## Table of maximum atomic spin moment, formation energy and volume per atom for crystals of space group Aem2 that contain oxygen

The following table summarises maximum atomic spin moment, formation energy and volume per atom for 9 crystals of space group Aem2 that contain oxygen. The values were computed in VASP at the PBE+U level. Unlike the other values, the mean atomic mass was not calculated but taken from the formula.

```json
[
  {"crystal": "CrBiS2O8", "mean atomic mass (u)": 38, "max. spin moment of an atom (μB)": 1.3, "formation energy (eV/atom)": -1.587, "volume per atom (Å³)": 14.02},
  {"crystal": "YVSe2O8", "mean atomic mass (u)": 35, "max. spin moment of an atom (μB)": 0.0, "formation energy (eV/atom)": -2.171, "volume per atom (Å³)": 13.55},
  {"crystal": "YVS2O8", "mean atomic mass (u)": 28, "max. spin moment of an atom (μB)": 0.0, "formation energy (eV/atom)": -2.312, "volume per atom (Å³)": 13.13},
  {"crystal": "LiVPO5", "mean atomic mass (u)": 21, "max. spin moment of an atom (μB)": 1.1, "formation energy (eV/atom)": -2.641, "volume per atom (Å³)": 11.44},
  {"crystal": "Sr3V2TlO8", "mean atomic mass (u)": 50, "max. spin moment of an atom (μB)": 0.9, "formation energy (eV/atom)": -2.650, "volume per atom (Å³)": 13.99},
  {"crystal": "BaLaMnO4", "mean atomic mass (u)": 56, "max. spin moment of an atom (μB)": 4.0, "formation energy (eV/atom)": -2.991, "volume per atom (Å³)": 14.84},
  {"crystal": "SrLaVO4", "mean atomic mass (u)": 49, "max. spin moment of an atom (μB)": 1.8, "formation energy (eV/atom)": -3.236, "volume per atom (Å³)": 14.12},
  {"crystal": "CaLaVO4", "mean atomic mass (u)": 42, "max. spin moment of an atom (μB)": 1.8, "formation energy (eV/atom)": -3.256, "volume per atom (Å³)": 13.51},
  {"crystal": "CaLuVO4", "mean atomic mass (u)": 47, "max. spin moment of an atom (μB)": 1.9, "formation energy (eV/atom)": -3.262, "volume per atom (Å³)": 12.44}
]
```

On the whole, the formation energy is lower where the maximum atomic spin moment is larger, although the tendency is not strict. The tendency does not hold for CrBiS2O8 compared with YVS2O8. With maximum atomic spin moment values of 1.3 μB and 0.0 μB, their formation energies are −1.587 eV/atom and −2.312 eV/atom, so the formation energy of CrBiS2O8 is higher. If the table is divided, the 3 crystals that contain lanthanum give a mean maximum atomic spin moment of 2.5 μB, and the others give 0.9 μB.